Table of mean nearest-neighbour distance, formation energy and density for crystals of space group P6_3/mmc that contain silicon

For 9 crystals of space group P6_3/mmc that contain silicon, the mean nearest-neighbour distance, formation energy and density were calculated with r2SCAN, using GPAW, and are given in the following table. No calculation enters the mean atomic mass, which is given by the formula of each crystal.

```
crystal  mean atomic mass (u)  mean nearest-neighbour distance (Å)  formation energy (eV/atom)  density (g/cm³)
Ti3SiC2                  32.6                               2.2075                     −0.9576              4.5
InSiB                    51.2                               2.3989                      0.3462              4.9
RuSi                     64.6                               2.3335                     −0.0358              6.4
Co2Si                    48.7                               2.2933                     −0.2000              7.8
CoPdSi                   64.5                               2.4162                     −0.2625              8.7
Pd2Si                    80.3                               2.5348                     −0.4673              9.4
Ru2Si                    76.7                               2.4823                     −0.1383              9.6
CoPtSi                   94.0                               2.4154                     −0.2886             12.6
Pt2Si                   139.4                               2.4983                     −0.4246             15.4
```

The mean nearest-neighbour distance and the mean atomic mass tend to rise together across the table. Of Ru2Si and CoPtSi, it is Ru2Si that has the larger mean nearest-neighbour distance (2.4823 Å, against 2.4154 Å for CoPtSi). Its mean atomic mass, however, is lower: 76.7 u against 94.0 u. The largest mean nearest-neighbour distance in the table belongs to Pd2Si, with 2.5348 Å, and the smallest to Ti3SiC2, with 2.2075 Å.